# A look at crystals that contain oxygen through their bulk modulus and density

None of the numbers in this table were measured. They are the bulk modulus and density of 10 crystals that contain oxygen, computed with MACE-MPA-0 in MACE.

| crystal | structure | bulk modulus (GPa) | density (g/cm³) |
|---|---|---|---|
| TiTaO4 | P2_1/c | 228.94 | 7.7 |
| ZrHfGeSnO8 | Pmmm | 189.50 | 6.7 |
| HfSiGe2O8 | Pm | 216.80 | 6.7 |
| Ba2Zr3PbO9 | P4/mmm | 154.15 | 6.5 |
| YInO3 | R32 | 144.33 | 5.9 |
| ZrSnO3 | cubic perovskite | 158.80 | 5.8 |
| Mg9ZnCd2O12 | C2/m | 145.93 | 4.7 |
| SrMn2O4 | Fddd | 84.05 | 4.6 |
| Cd2SeSO8 | Amm2 | 51.01 | 4.4 |
| BaTiAl2O6 | P2_1/m | 48.04 | 3.9 |

Crystals with a higher density tend to have a higher bulk modulus as well. Compare Ba2Zr3PbO9 and ZrSnO3: the density is higher for Ba2Zr3PbO9 (6.5 g/cm³, against 5.8 g/cm³), while the bulk modulus is lower (154.15 GPa, against 158.80 GPa). Of all the crystals in the table, TiTaO4 has the highest density, at 7.7 g/cm³, and BaTiAl2O6 has the lowest, at 3.9 g/cm³.